This step of the workflow collects the maximum zone-centre phonon frequency without LO shift, density and minimum optical phonon frequency of 11 crystals of space group Cmmm, each calculated with SevenNet-0 using SevenNet.

```
crystal,"max. phonon at Γ, no LO shift (cm⁻¹)",density (g/cm³),min. optical phonon at Γ (cm⁻¹)
ScAlIn2N4,632.24,6.350,-160.82
Na3TaNb2O9,882.56,5.014,-152.16
MoTe2O9,849.85,4.536,-284.52
TaNb3O8,600.65,6.654,63.62
BaSrAl8,295.23,3.167,35.53
TaAlS4,403.35,4.674,-65.00
NiAgF4,379.29,4.949,51.45
ZrTiO4,734.09,4.677,-158.65
MgZnBr4,276.70,3.933,-78.40
RbKAl2Cl8,441.02,2.331,-48.13
Nb2CuRu,215.03,9.176,18.72
```

The two ends of the density column are Nb2CuRu, whose value of 9.176 g/cm³ is the highest, and RbKAl2Cl8, whose value of 2.331 g/cm³ is the lowest. In this table, the density and the minimum optical phonon frequency show no clear relation to each other. Negative entries in the phonon frequency table represent imaginary frequencies. Where such a value appears, the structure is not stable in the form given.